The table covers 8 films with (0001) faces. Each row gives the mean nearest-neighbour distance, electron affinity and ionisation energy as calculated with PBE in Quantum ESPRESSO.

```
crystal        crystal structure                     film  mean nearest-neighbour distance (Å)  electron affinity (eV)  ionisation energy (eV)
CsRb2Bi(0001)                  –  12 Å, Cs at the surface                                 3.87                   1.845                    1.95
AlN(0001)               P6_3/mmc                   14.6 Å                                 1.91                   2.012                    5.20
Li3Sb(0001)             P6_3/mmc                   12.5 Å                                 2.67                   2.243                    3.11
AlGaO3(0001)                 R-3                    4.5 Å                                 1.82                   3.142                    5.86
ScInO3(0001)                 R-3                   14.5 Å                                 2.08                   3.279                    6.08
Ga2O3(0001)                 R-3c                    6.8 Å                                 1.89                   4.205                    7.07
Te(0001)                  P3_121                    6.0 Å                                 3.09                   5.108                    5.57
Ge3N4(0001)               P6_3/m                    7.8 Å                                 1.81                   5.225                    5.93
```

- Ga2O3(0001) has the highest ionisation energy in the table at 7.07 eV, and CsRb2Bi(0001) the lowest ionisation energy at 1.95 eV.
- There is a tendency for the ionisation energy to be higher where the electron affinity is larger.
- An exception to this is Te(0001) compared with ScInO3(0001). Its electron affinity is larger (5.108 eV against 3.279 eV), and still its ionisation energy (5.57 eV) is lower than that of ScInO3(0001) (6.08 eV).
- Ge3N4(0001) and Ga2O3(0001) are another exception: Ge3N4(0001) has the larger electron affinity (5.225 eV against 4.205 eV), yet its ionisation energy is lower, at 5.93 eV compared with 7.07 eV for Ga2O3(0001).
- Averaged over the 3 entries that contain oxygen, the ionisation energy is 6.34 eV. The remaining crystals average 4.35 eV.